The formation energy, net spin moment per atom, density and degree of spin polarisation near the Fermi level of 7 crystals that contain osmium were determined by PBE calculations in VASP and are presented below.

| crystal | formation energy (eV/atom) | net moment per atom (μB) | density (g/cm³) | degree of spin polarisation (%) |
|---|---|---|---|---|
| RuOs (Cmmm) | 0.61 | 0.53 | 16.56 | 10.0 |
| Fe5Pt2Os (Cmmm) | 0.00 | 1.45 | 13.74 | 1.9 |
| K2OsBrCl5 (I4mm) | -1.15 | 0.22 | 3.41 | 100.0 |
| MgOsO3 (R-3) | -1.51 | 0.20 | 8.15 | 64.2 |
| Ca2CuOsO6 (Fm-3m) | -1.61 | 0.26 | 5.87 | 37.7 |
| Sr2MnOsO6 (P4/mmm) | -1.99 | 0.27 | 7.01 | 33.3 |
| K2OsBrF5 (I4mm) | -2.00 | 0.22 | 3.90 | 100.0 |

A higher degree of spin polarisation near the Fermi level is, for the most part, accompanied by a smaller net spin moment per atom. One departure from the trend concerns K2OsBrCl5 and MgOsO3: the degree of spin polarisation near the Fermi level of K2OsBrCl5 is higher (100.0 % versus 64.2 %), yet its net spin moment per atom (0.22 μB) is larger than that of MgOsO3 (0.20 μB).